Maximum atomic spin moment and density of states near the Fermi level computed for a set of point defects in crystals that contain nickel

The values of maximum atomic spin moment and density of states near the Fermi level shown here for 10 point defects in crystals that contain nickel were obtained from calculations with PBE, run in VASP.

```
crystal      crystal structure                               defect  max. spin moment of an atom (μB)  DOS within 0.4 eV of the Fermi level (states/eV per atom)
NiCu3                    Fm-3m           Mn-doped, cell of 32 atoms                               3.6                                                      0.523
MnFe2Ni7Pt2               Pmm2                             12.5% Cu                               3.5                                                      0.853
MnFe2Ni9                  Cmmm           Cu-doped, cell of 24 atoms                               3.4                                                      0.819
Fe2Ni2PdPt3               Cmmm  Fe-on-Pd antisite, cell of 32 atoms                               3.2                                                      0.908
Fe5Ni4Pt                  Pmmm                               25% Co                               2.7                                                      0.894
Fe2Ni5                    Immm                               20% Co                               2.7                                                      0.964
FeCoNi                    I4mm     C interstitial, cell of 28 atoms                               2.7                                                      1.064
Co3Ni2Pt2               I4/mmm                               10% Ag                               1.8                                                      1.289
Co2NiCu3                 P-3m1                               25% Pd                               1.7                                                      0.829
Ni2Pd                   I4/mmm           Au-doped, cell of 27 atoms                               0.8                                                      1.478
```

On the whole, density of states near the Fermi level and maximum atomic spin moment move in opposite directions here: where the density of states near the Fermi level is higher, the maximum atomic spin moment is mostly smaller. The comparison of the Fe-on-Pd antisite in Fe2Ni2PdPt3 with Co2NiCu3 with 25% Pd runs against the tendency: the density of states near the Fermi level of the Fe-on-Pd antisite in Fe2Ni2PdPt3 is higher (0.908 states/eV per atom against 0.829 states/eV per atom), whereas its maximum atomic spin moment is larger (3.2 μB against 1.7 μB). Of all the entries, Au-doped Ni2Pd reaches the highest density of states near the Fermi level and Mn-doped NiCu3 the lowest, with 1.478 states/eV per atom and 0.523 states/eV per atom respectively. With densities of states near the Fermi level of 0.819 states/eV per atom and 0.829 states/eV per atom, Cu-doped MnFe2Ni9 and Co2NiCu3 with 25% Pd are almost alike in this respect, but the maximum atomic spin moment is 3.4 μB for Cu-doped MnFe2Ni9 and 1.7 μB for Co2NiCu3 with 25% Pd.